### Computed values for crystals that contain hafnium: density and mean nearest-neighbour distance

We look at 7 crystals that contain hafnium. Their density and mean nearest-neighbour distance were calculated with SCAN. The code was VASP. The mean atomic mass is listed for reference. It was not computed. It is fixed by the formula.

| crystal | structure | mean atomic mass (u) | density (g/cm³) | mean nearest-neighbour distance (Å) |
|---|---|---|---|---|
| HfGeSn4N8 | Pm | 59.9 | 6.239 | 1.979 |
| HfSnO4 | Cmmm | 60.2 | 8.200 | 2.066 |
| HfO2 | rutile | 70.2 | 9.491 | 2.072 |
| ZrHf5N6 | C2/m | 89.0 | 12.898 | 2.236 |
| HfC | rock salt | 95.3 | 12.879 | 2.307 |
| Hf2InFe4As | R-3m | 96.3 | 11.745 | 2.513 |
| Hf3Nb2Se10 | I4/mmm | 100.7 | 7.484 | 2.784 |

Here the match is complete. The order by mean nearest-neighbour distance and the order by mean atomic mass are the same, crystal for crystal. In this set, Hf3Nb2Se10 has the largest mean nearest-neighbour distance: 2.784 Å. HfGeSn4N8 lies at the other end, with 1.979 Å.